The table lists the density and Debye temperature of 9 crystals that contain tellurium, calculated with PBE in the unnamed code.

\begin{tabular}{lrr}
\hline
crystal & density (g/cm³) & elastic Debye temperature (K) \\
\hline
PbTe (rock salt) & 7.843 & 176 \\
Pb4Te2SeS (P2/m) & 7.793 & 189 \\
CdPb2TeSe2 (Immm) & 7.622 & 169 \\
LiAuTe (Fddd) & 6.795 & 91 \\
BaSnTeO2 (P4/mmm) & 6.020 & 263 \\
ZrSiTe (P4/nmm) & 5.965 & 273 \\
Cd6TeSe2S3 (P31m) & 5.072 & 190 \\
Zn5TeSe3S (Imm2) & 5.013 & 267 \\
MoTeO6 (P4mm) & 4.727 & 637 \\
\hline
\end{tabular}

In the table, the highest density belongs to PbTe (7.843 g/cm³) and the lowest density to MoTeO6 (4.727 g/cm³). Where the density is higher, the Debye temperature is mostly lower.

The tendency does not hold for PbTe and LiAuTe: the density of PbTe is higher (7.843 g/cm³ against 6.795 g/cm³), but its Debye temperature, 176 K, is higher than that of LiAuTe, 91 K. The mean density is 7.753 g/cm³ for the 3 crystals that contain lead and 5.599 g/cm³ for all others.

The slightly larger volumes usual for PBE lead to densities slightly below measured ones.